**Table of mean nearest-neighbour distance and formation energy for crystals of space group C2/m**

Below are calculated values of the mean nearest-neighbour distance and formation energy for 13 crystals of space group C2/m. The method is PBEsol, and the program is the unnamed code. Unlike the other columns, the mean atomic mass comes from the formula alone.

| crystal | mean nearest-neighbour distance (Å) | mean atomic mass (u) | formation energy (eV/atom) |
|---|---|---|---|
| Sc3Al2GaN6 | 2.123 | 28.55 | −1.366 |
| LaYSc8Ga2N12 | 2.209 | 37.29 | −1.504 |
| Al4Co3 | 2.395 | 40.68 | −0.441 |
| TiTaAl6 | 2.694 | 48.84 | −0.372 |
| ZrTi2TaN4 | 2.123 | 52.99 | −1.704 |
| Zn2Sn5O7 | 2.096 | 59.74 | −1.118 |
| TaMo3N4 | 2.164 | 65.60 | −0.738 |
| Ni8PtRu3 | 2.504 | 80.65 | 0.142 |
| Nb5V2 | 2.648 | 80.92 | 0.056 |
| Cd4PbTe5 | 2.999 | 129.48 | −0.291 |
| Hf2Cu | 2.610 | 140.18 | −0.080 |
| ZnSn2Pb3Te6 | 3.029 | 140.83 | −0.284 |
| Pt4SiGe | 2.457 | 146.84 | −0.575 |

At the top of the range in formation energy stands Ni8PtRu3, with 0.142 eV/atom. At the bottom stands ZrTi2TaN4, with −1.704 eV/atom. Most crystals with a higher formation energy also have a larger mean nearest-neighbour distance. The rule is not strict. Ni8PtRu3 does not fit the pattern when set beside Cd4PbTe5. Its formation energy is higher (0.142 eV/atom against −0.291 eV/atom). Its mean nearest-neighbour distance is smaller (2.504 Å against 2.999 Å). Likewise, Zn2Sn5O7 has a higher formation energy than LaYSc8Ga2N12 (−1.118 eV/atom and −1.504 eV/atom). Its mean nearest-neighbour distance does not follow. It is smaller, with 2.096 Å for Zn2Sn5O7 and 2.209 Å for LaYSc8Ga2N12. Among the crystals, 4 contain nitrogen. Their mean formation energy is −1.328 eV/atom, against −0.329 eV/atom for the rest.